## A table of density and mean nearest-neighbour distance for crystals that contain copper

This table gives calculated values of density and mean nearest-neighbour distance for 11 crystals that contain copper. The calculations were done with PBE in CP2K. Only the mean atomic mass column was not calculated in this way: it is taken from the formula.

\begin{tabular}{lrrr}
\hline
crystal & mean atomic mass (u) & density (g/cm³) & mean nearest-neighbour distance (Å) \\
\hline
Cs2InCuCl6 (Fm-3m) & 65.7 & 3.9 & 2.7954 \\
MgCu2Se2 (P-4m2) & 61.9 & 5.0 & 2.5512 \\
ScGa2In3Cu6O12 (P-31m) & 45.9 & 5.7 & 1.9386 \\
Al2Co2Cu (P3m1) & 47.1 & 5.9 & 2.3890 \\
CuSe2 (Pnnm) & 73.8 & 6.1 & 2.4555 \\
CdCuSn2O4 (Amm2) & 59.7 & 6.1 & 2.1178 \\
Cu2HgSiTe4 (I-42m) & 108.3 & 6.1 & 2.6367 \\
Al5Cu4Rh3 (Cmm2) & 58.2 & 6.9 & 2.4477 \\
Al4NiCu2Pt (Pmmm) & 61.1 & 7.6 & 2.5742 \\
CuBiTeO (P4/nmm) & 104.0 & 8.5 & 2.5342 \\
NbNiCu2 (F-43m) & 69.7 & 8.7 & 2.5854 \\
\hline
\end{tabular}

Of the crystals in the table, Cs2InCuCl6 has the largest mean nearest-neighbour distance, at 2.7954 Å, and ScGa2In3Cu6O12 has the smallest, at 1.9386 Å. In most cases, a crystal whose mean nearest-neighbour distance is larger also has a higher mean atomic mass.

Compared with CuBiTeO, Cs2InCuCl6 has the larger mean nearest-neighbour distance (2.7954 Å against 2.5342 Å), yet its mean atomic mass of 65.7 u is lower than the 104.0 u of CuBiTeO. The mean nearest-neighbour distance of MgCu2Se2 is 2.5512 Å, very close to the 2.5342 Å of CuBiTeO. Their mean atomic mass, on the other hand, is quite different, at 61.9 u and 104.0 u.

Bear in mind that these calculations cannot show whether every one of these crystals can be made. Some of them exist only on paper.